**Crystals of space group C2/m that contain sulfur: density, formation energy and volume per atom**

The table lists the density, formation energy and volume per atom of 10 crystals of space group C2/m that contain sulfur, calculated with LDA in CP2K 2026.2. Unlike the other columns, the mean atomic mass follows directly from the formula.

```
crystal     density (g/cm³)  formation energy (eV/atom)  volume per atom (Å³)  mean atomic mass (u)
Ti2FeS4               4.651                       -1.45                14.272                  40.0
Na2In3AgS6            4.885                       -0.85                19.565                  57.6
TiSnSe2S2             5.021                       -0.80                21.420                  64.8
TiSn2S6               4.343                       -0.78                20.291                  53.1
SnSeS                 5.474                       -0.40                23.228                  76.6
Cd6Te3Se2S            7.243                       -0.35                23.828                 103.9
Ge6Te2Se3S            6.014                       -0.15                22.089                  80.0
Ge4Te2SeS             6.058                       -0.14                22.501                  82.1
Ge6Te3Se2S            6.143                       -0.14                22.721                  84.0
ZnS3N                 3.631                       -0.09                16.057                  35.1
```

Crystals with a larger volume per atom mostly have a higher mean atomic mass. SnSeS runs against this: its volume per atom is larger than that of Ge4Te2SeS (23.228 Å³ against 22.501 Å³), but its mean atomic mass is lower (76.6 u against 82.1 u). Cd6Te3Se2S has the largest volume per atom in the table (23.828 Å³), and Ti2FeS4 has the smallest (14.272 Å³). The 6 crystals that contain selenium have a mean volume per atom of 22.631 Å³, the others one of 17.546 Å³. Calculations of this kind do not show whether all of these crystals can be made, and some exist only on paper.